The table lists mean nearest-neighbour distance, minimum optical phonon frequency and lattice parameter c for 11 crystals of the NiAs type, calculated with SevenNet-l3i5 in SevenNet 0.13.0. Mean atomic mass follows directly from composition and needs no calculation.

| crystal | mean nearest-neighbour distance (Å) | min. optical phonon at Γ (cm⁻¹) | mean atomic mass (u) | c (Å) |
|---|---|---|---|---|
| TiSe | 2.61 | 152.0 | 63.42 | 6.8288 |
| MnSe | 2.68 | 125.8 | 66.95 | 5.9564 |
| MoP | 2.46 | 109.5 | 63.46 | 6.5363 |
| NiSb | 2.60 | 107.3 | 90.23 | 5.1282 |
| NiS | 2.37 | 98.5 | 45.38 | 5.2017 |
| CuSn | 2.63 | 93.2 | 91.13 | 5.0598 |
| NiSe | 2.50 | 73.0 | 68.83 | 5.2059 |
| CuIr | 2.67 | 45.7 | 127.88 | 8.6575 |
| AuSn | 2.90 | 38.4 | 157.84 | 5.8169 |
| NiTe | 2.65 | 12.7 | 93.15 | 5.2705 |
| PdSe | 2.67 | -25.6 | 92.70 | 5.8578 |

As a rule, the minimum optical phonon frequency is lower in crystals whose mean atomic mass is higher. MnSe and NiS go against this tendency. MnSe has the higher mean atomic mass (66.95 u against 45.38 u), yet its minimum optical phonon frequency is higher: 125.8 cm⁻¹ against 98.5 cm⁻¹.

A minus sign in the phonon frequency column denotes an imaginary frequency, which indicates that the structure is not stable in its current form.